### A table of band gaps for crystals that contain cadmium

The values in the table below are the band gaps of 9 crystals that contain cadmium, calculated with PBE using Quantum ESPRESSO 7.5. For the structures, I took the ones previously relaxed with PBEsol. Unlike the other columns, the mean atomic mass was not calculated but simply taken from the formula.

```
crystal	band gap (eV)	mean atomic mass (u)
CdSO4 (Pmn2_1)	3.401	34.74
Cd4SeS3 (Pm)	0.947	78.10
Ba2CdHgTe4 (Pmn2_1)	0.944	137.26
Cd2TeS (P-4m2)	0.529	96.12
Cd4HgTe5 (R3m)	0.269	128.82
ZnCd2Pt (P4/mmm)	0.000	121.32
Cd2SeS (P4/mmm)	0.000	83.96
Sr2InTlCd4 (R-3m)	0.000	118.01
CdCuSi (P6_3/mmc)	0.000	68.01
```

In this set of crystals, knowing the mean atomic mass tells you little about the band gap. Averaged over the 4 crystals that contain sulfur, the band gap is 1.219 eV, compared with 0.243 eV for the rest.